This table lists the transverse speed of sound and estimated Vickers hardness of 11 crystals of three elements, calculated with r2SCAN in the unnamed code.

```
crystal   structure  transverse speed of sound (km/s)  estimated Vickers hardness (GPa)
Ga3AlN4          Pm                             4.659                                18
Al2GaN3      Cmc2_1                             5.425                                19
Si10GeC          Cm                             5.194                                11
Al4As3P          Pm                             3.660                                 7
AlGa2Sb3      I-4m2                             2.587                                 5
SiGe6Sn5       P31m                             2.692                                 6
Al2AsP       Pmn2_1                             3.971                                 7
GaIn3As4      P-43m                             2.417                                 5
Ga2AsP       Pmn2_1                             3.309                                 8
In2AsP       Pmn2_1                             2.457                                 5
Si2Ge3Sn       P3m1                             3.342                                 8
```

Moving down the group does not give a uniform change in the estimated Vickers hardness: Al2AsP 7 GPa, Ga2AsP 8 GPa, In2AsP 5 GPa. Across the table, the transverse speed of sound mostly rises with the estimated Vickers hardness, though not in every case. Ga2AsP and Al4As3P run against the tendency: with an estimated Vickers hardness of 8 GPa against 7 GPa, Ga2AsP has the higher estimated Vickers hardness, whereas its transverse speed of sound, 3.309 km/s against 3.660 km/s, is lower. The 5 crystals that contain arsenic have a mean estimated Vickers hardness of 6 GPa, compared with 11 GPa for the others.